# Gap between filled and empty levels and maximum atomic spin moment in a set of point defects in crystals that contain carbon

Listed below are 7 point defects in crystals that contain carbon together with their gap between filled and empty levels and maximum atomic spin moment, each obtained from an SCAN calculation in VASP 6.6.1. The geometries used here are not relaxed with the same method as the properties. They come from an earlier relaxation with PBEsol.

```
crystal    crystal structure                                                              defect  gap between filled and empty levels (eV)  max. spin moment of an atom (μB)
Si7SnC8                  R3m                                                             12.5% N                                     0.000                             0.214
CdCO3                   R-3c                                                               25% B                                     0.000                             0.222
Na2PdC2                P-3m1  Ga-doped, −2% biaxial strain in the (0001) plane, cell of 30 atoms                                     0.039                             0.264
TiSi6C7                  R3m                                                             4.76% B                                     0.680                             0.339
Al2CS                    R3m                          Al vacancy (3-fold site), cell of 27 atoms                                     0.746                             0.380
Si4SnC5                 P3m1                                    C interstitial, cell of 31 atoms                                     0.732                             0.388
Pb2CBr2O3             P4/mbm                                          Se-doped, cell of 32 atoms                                     0.064                             0.407
```

The maximum atomic spin moment and the gap between filled and empty levels broadly rise together: entries whose maximum atomic spin moment is larger mostly have a gap between filled and empty levels that is larger too. An exception is Se-doped Pb2CBr2O3 compared with the Al vacancy in Al2CS: although the maximum atomic spin moment of Se-doped Pb2CBr2O3 is larger (0.407 μB against 0.380 μB), its gap between filled and empty levels is smaller (0.064 eV against 0.746 eV). Of the crystals listed, Se-doped Pb2CBr2O3 has the largest maximum atomic spin moment, at 0.407 μB, and Si7SnC8 with 12.5% N the smallest maximum atomic spin moment, at 0.214 μB.